The table holds mean nearest-neighbour distance and density for 14 crystals of space group P3m1. The values come from PBEsol calculations run in GPAW. No calculation lies behind the mean atomic mass. The formula fixes it.

| crystal | mean nearest-neighbour distance (Å) | density (g/cm³) | mean atomic mass (u) |
|---|---|---|---|
| HfRuN | 2.129 | 12.3 | 97.9 |
| Zr3Al2W3C4 | 2.279 | 9.5 | 77.3 |
| TaGaGeC | 2.177 | 8.7 | 83.8 |
| La2Al3Ga3Pd3Pt | 2.701 | 8.2 | 90.2 |
| TaSi2B | 2.288 | 7.6 | 62.0 |
| LuCuNCl | 2.100 | 7.2 | 72.0 |
| Ba3SrTaNbO9 | 2.162 | 6.6 | 61.2 |
| MgCd2Hg3Se6 | 2.628 | 6.5 | 110.4 |
| InBSbP | 2.197 | 5.4 | 69.6 |
| Cu5AuCl6 | 2.266 | 5.2 | 60.6 |
| AlGa3SbAs3 | 2.490 | 4.9 | 72.8 |
| Zn2Cd2SeS3 | 2.416 | 4.9 | 66.3 |
| Al2BAs3 | 2.267 | 4.0 | 48.3 |
| MgBeSe2 | 2.314 | 3.7 | 47.8 |

The tendency is clear but not strict: a higher mean atomic mass usually means a higher density. AlGa3SbAs3 and Ba3SrTaNbO9 do not fit. The mean atomic mass is higher for AlGa3SbAs3 (72.8 u against 61.2 u), while the density of AlGa3SbAs3 is lower (4.9 g/cm³ against 6.6 g/cm³). AlGa3SbAs3 is less dense than Ba3SrTaNbO9 although its atoms are heavier. The reason is that they take up more room: 24.478 Å³ against 15.459 Å³ per atom. Of all entries, HfRuN has the highest density, at 12.3 g/cm³, and MgBeSe2 the lowest, at 3.7 g/cm³. The mean density is 5.0 g/cm³ among the 3 crystals that contain selenium and 7.2 g/cm³ among the rest.